### Calculated band gaps of crystals of space group F-43m that contain oxygen

The following values of band gaps were calculated for 10 crystals of space group F-43m that contain oxygen with WC, using GPAW 26.7.0. The crystal structures had been relaxed beforehand with PBEsol. The mean atomic mass is derived from the formula of each crystal and is not a calculated quantity.

| crystal | mean atomic mass (u) | band gap (eV) |
|---|---|---|
| ZnCuRh4O8 | 47.8 | 0.0 |
| BaSrNiAsO6 | 45.5 | 0.0 |
| SrFePbBiO6 | 65.6 | 0.0 |
| ZnIn4CdO8 | 54.6 | 1.1 |
| Mg4SiPbO8 | 32.9 | 1.7 |
| ZnGa4CdO8 | 41.8 | 2.0 |
| Mg4ZrSnO8 | 31.1 | 2.6 |
| Mg4SiSnO8 | 26.6 | 3.1 |
| Mg4SiGeO8 | 23.3 | 3.9 |
| Mg4TiSiO8 | 21.5 | 4.6 |

Across the table, the band gap generally falls as the mean atomic mass rises. The tendency does not hold for ZnIn4CdO8 and BaSrNiAsO6. Although ZnIn4CdO8 has the higher mean atomic mass, 54.6 u compared with 45.5 u, its band gap of 1.1 eV is larger than the 0.0 eV of BaSrNiAsO6. Down one group of the periodic table, the series Mg4SiGeO8 3.9 eV, Mg4SiSnO8 3.1 eV, Mg4SiPbO8 1.7 eV shows a band gap that falls step by step. The mean band gap is 3.2 eV among the 5 crystals that contain magnesium and 0.6 eV among the others.

With WC, calculated band gaps are typically below the measured values.